**Results for films with (010) faces: minimum direct gap and electron affinity**

Below are the minimum direct gap and electron affinity of 10 films with (010) faces. They were calculated, not measured. The method was PBEsol, and the program was SIESTA 5.4.2. The calculations used structures relaxed earlier with PBE.

| crystal | crystal structure | film | minimum direct gap (eV) | electron affinity (eV) |
|---|---|---|---|---|
| Ge2TeS(010) | Cm | 6.0 Å | 1.04 | 4.178 |
| Al2Ga3SbAs4(010) | Imm2 | 8.3 Å | 0.99 | 3.954 |
| YInB2N4(010) | Cm | 4.3 Å | 0.72 | 3.430 |
| YTaO4(010) | C2/c | 16.6 Å | 3.47 | 3.523 |
| ScInN2(010) | C2/m | 6.5 Å | 0.38 | 3.820 |
| SiGeO4(010) | Cmmm | 6.2 Å | 2.17 | 5.860 |
| HfSiO4(010) | Cmmm | 9.8 Å | 1.00 | 5.817 |
| YScInN3(010) | Imm2 | 7.1 Å | 1.31 | 2.656 |
| ZrTiS4(010) | P2_1/m | 7.5 Å | 1.05 | 5.294 |
| Sc2GaN3(010) | Immm | 9.0 Å | 0.97 | 3.129 |

The largest electron affinity in the table belongs to SiGeO4(010), with 5.860 eV. The smallest belongs to YScInN3(010), with 2.656 eV. Sorting the crystals by electron affinity does not put them in any clear order of minimum direct gap. The 4 crystals that contain nitrogen have a mean electron affinity of 3.259 eV. The others have a mean of 4.771 eV.